## Density and volume per atom of crystals of space group P6_3/mmc that contain antimony

For this table we took 7 crystals of space group P6_3/mmc that contain antimony and ran PBE calculations in VASP to get their density and volume per atom. Unlike the other columns, the mean atomic mass needed no calculation, since the formula fixed it.

| crystal | density (g/cm³) | volume per atom (Å³) | mean atomic mass (u) |
|---|---|---|---|
| PbSb3 | 8.243 | 28.8 | 143 |
| MoSb | 7.105 | 25.4 | 109 |
| CuSb3 | 6.823 | 26.1 | 107 |
| ZnSbO2 | 6.498 | 14.0 | 55 |
| Ge2SbO | 6.161 | 19.1 | 71 |
| InSb | 5.591 | 35.1 | 118 |
| Sb2Se3 | 5.477 | 29.1 | 96 |

Crystals whose mean atomic mass was higher usually had a volume per atom that was larger as well, with some exceptions. An exception we marked was MoSb. Its mean atomic mass of 109 u was higher than the 96 u of Sb2Se3, but its volume per atom of 25.4 Å³ came out smaller than the 29.1 Å³ of Sb2Se3. Looking down the volume per atom column, InSb came out on top with 35.1 Å³, while ZnSbO2 was at the other end with 14.0 Å³.